### Change in volume per atom, distance to the site's neighbours and gap between filled and empty levels of gold-doped crystals that contain oxygen

The following table collects calculated change in volume per atom, distance to the site's neighbours and gap between filled and empty levels for 14 gold-doped crystals that contain oxygen. We obtain them with PBEsol in the unnamed code.

```json
[
  {"crystal": "LiNbO3", "crystal structure": "R3c", "defect": "Au-doped, cell of 40 atoms", "change in volume (%)": 2.8, "mean distance to neighbours (Å)": 2.52, "gap between filled and empty levels (eV)": 2.3},
  {"crystal": "LiTaO3", "crystal structure": "R3c", "defect": "Au-doped, cell of 70 atoms", "change in volume (%)": -0.3, "mean distance to neighbours (Å)": 1.99, "gap between filled and empty levels (eV)": 1.9},
  {"crystal": "Nb2O5", "crystal structure": "C2/c", "defect": "Au-doped, cell of 42 atoms", "change in volume (%)": -0.7, "mean distance to neighbours (Å)": 1.99, "gap between filled and empty levels (eV)": 1.4},
  {"crystal": "AlAgO2", "crystal structure": "P6_3/mmc", "defect": "Au-doped, cell of 32 atoms", "change in volume (%)": 0.1, "mean distance to neighbours (Å)": 2.06, "gap between filled and empty levels (eV)": 1.2},
  {"crystal": "Ta2O5", "crystal structure": "Cmmm", "defect": "Au-doped, cell of 28 atoms", "change in volume (%)": -0.3, "mean distance to neighbours (Å)": 1.98, "gap between filled and empty levels (eV)": 0.7},
  {"crystal": "GaAgO2", "crystal structure": "R-3m", "defect": "Au-doped, cell of 28 atoms", "change in volume (%)": 0.1, "mean distance to neighbours (Å)": 2.03, "gap between filled and empty levels (eV)": 0.6},
  {"crystal": "Si2N2O", "crystal structure": "Cmc2_1", "defect": "Au-doped, cell of 40 atoms", "change in volume (%)": 1.3, "mean distance to neighbours (Å)": 2.04, "gap between filled and empty levels (eV)": 0.4},
  {"crystal": "Mg5ZnO6", "crystal structure": "Amm2", "defect": "Au-doped, cell of 48 atoms", "change in volume (%)": 1.6, "mean distance to neighbours (Å)": 2.24, "gap between filled and empty levels (eV)": 0.4},
  {"crystal": "TiO2", "crystal structure": "I4_1/amd", "defect": "Au-doped, cell of 30 atoms", "change in volume (%)": 2.4, "mean distance to neighbours (Å)": 2.04, "gap between filled and empty levels (eV)": 0.3},
  {"crystal": "BiFeO3", "crystal structure": "R3c", "defect": "Au-doped, cell of 40 atoms", "change in volume (%)": 2.1, "mean distance to neighbours (Å)": 2.19, "gap between filled and empty levels (eV)": 0.3},
  {"crystal": "In2O3", "crystal structure": "R-3c", "defect": "Au-doped, cell of 30 atoms", "change in volume (%)": 0.3, "mean distance to neighbours (Å)": 2.21, "gap between filled and empty levels (eV)": 0.0},
  {"crystal": "ZnO", "crystal structure": "wurtzite", "defect": "Au-doped, cell of 36 atoms", "change in volume (%)": 1.5, "mean distance to neighbours (Å)": 2.24, "gap between filled and empty levels (eV)": 0.0},
  {"crystal": "ZnSiO3", "crystal structure": "R-3", "defect": "Au-doped, cell of 40 atoms", "change in volume (%)": 2.6, "mean distance to neighbours (Å)": 2.14, "gap between filled and empty levels (eV)": 0.0},
  {"crystal": "MgCdSiSnO6", "crystal structure": "R3", "defect": "Au-doped, cell of 40 atoms", "change in volume (%)": 3.2, "mean distance to neighbours (Å)": 2.31, "gap between filled and empty levels (eV)": 0.0}
]
```

The change in volume per atom and the distance to the site's neighbours tend to rise together: a larger change in volume per atom usually comes with a larger distance to the site's neighbours. Compare Au-doped TiO2 with Au-doped In2O3: the change in volume per atom is 2.4 % for Au-doped TiO2 and 0.3 % for Au-doped In2O3, while the distance to the site's neighbours is 2.04 Å and 2.21 Å. So the crystal with the larger change in volume per atom here has the smaller distance to the site's neighbours. The distance to the site's neighbours ranges from 1.98 Å for Au-doped Ta2O5 to 2.52 Å for Au-doped LiNbO3.